Below you find the elastic constant C12, Young's modulus and maximum zone-centre phonon frequency without LO shift for 15 crystals that contain bismuth. The numbers are calculated values. We used PET-OMat-S in UPET 0.3.1.

| crystal | structure | C12 (GPa) | Young's modulus (GPa) | max. phonon at Γ, no LO shift (cm⁻¹) |
|---|---|---|---|---|
| Li3Bi | Fm-3m | 23 | 47.4 | 309.30 |
| Li2NbBiO6 | R-3 | 55 | 175.6 | 724.94 |
| Rb2Mg2BiSb | P4mm | 9 | 29.5 | 238.52 |
| Y2Pd2BiSb | R3m | 55 | 106.2 | 174.13 |
| Ba2VBiO6 | P4/mmm | 64 | 172.9 | 593.61 |
| LiCeBi | half-Heusler | 28 | 56.7 | 330.18 |
| Li4CuAgBi2 | R3m | 30 | 39.2 | 323.02 |
| TiNiBi2S6 | R3 | 56 | 62.3 | 333.78 |
| Cs5Sr2Bi3 | I4/mmm | 9 | 17.4 | 101.30 |
| Cs2Mg2BiSb | P4mm | 7 | 26.3 | 233.85 |
| InCu2BiSb2 | R3m | 47 | 30.0 | 154.31 |
| Li2BiSbO6 | P4/m | 128 | 148.9 | 752.63 |
| Cs4NbBiBr12 | R-3m | 4 | 6.6 | 246.23 |
| GaInBi2 | P3m1 | 25 | 39.2 | 158.00 |
| GaIn2BBi4 | P3m1 | 27 | 36.3 | 417.83 |

Of all crystals here, Li2BiSbO6 has the highest maximum zone-centre phonon frequency without LO shift: 752.63 cm⁻¹. Cs5Sr2Bi3 has the lowest maximum zone-centre phonon frequency without LO shift: 101.30 cm⁻¹. Compare the maximum zone-centre phonon frequency without LO shift with the Young's modulus. On the whole, a higher maximum zone-centre phonon frequency without LO shift comes with a higher Young's modulus.

GaIn2BBi4 and Y2Pd2BiSb break the pattern. GaIn2BBi4 has the higher maximum zone-centre phonon frequency without LO shift, at 417.83 cm⁻¹ against 174.13 cm⁻¹. Its Young's modulus, 36.3 GPa, is lower than the 106.2 GPa of Y2Pd2BiSb. Cs4NbBiBr12 against InCu2BiSb2 breaks the tendency too. The maximum zone-centre phonon frequency without LO shift is 246.23 cm⁻¹ for Cs4NbBiBr12 and 154.31 cm⁻¹ for InCu2BiSb2, so Cs4NbBiBr12 has the higher maximum zone-centre phonon frequency without LO shift. Even so, Cs4NbBiBr12 has the lower Young's modulus, with 6.6 GPa against 30.0 GPa.